**Minimum direct gap and density across crystals of two elements**

The table lists the minimum direct gap and density of 13 crystals of two elements, calculated with PBEsol in VASP 6.6.1.

| crystal | structure | minimum direct gap (eV) | density (g/cm³) |
|---|---|---|---|
| ZnCl2 | I-42d | 4.038 | 3.0 |
| Sc2O3 | Pbcn | 3.623 | 4.1 |
| BaO2 | Pnma | 3.602 | 5.8 |
| NaI | CsCl type | 2.645 | 3.9 |
| AlSb | P4_2/mnm | 0.959 | 4.0 |
| RbTe | Pbam | 0.954 | 4.7 |
| Rb3Sb | Fm-3m | 0.722 | 3.7 |
| InF | rock salt | 0.656 | 5.6 |
| WO3 | Imma | 0.652 | 7.1 |
| ZnAs | Pbca | 0.650 | 6.1 |
| Zn3P2 | Ia-3 | 0.219 | 4.8 |
| YN | NiAs type | 0.175 | 5.8 |
| Te4Se5 | P1 | 0.171 | 6.0 |

A higher density tends to go with a smaller minimum direct gap. BaO2 and Rb3Sb go against this tendency: BaO2 has the higher density (5.8 g/cm³ against 3.7 g/cm³), yet its minimum direct gap is larger (3.602 eV against 0.722 eV). We split the table: the 3 crystals that contain oxygen average 2.626 eV in minimum direct gap, the others 1.119 eV.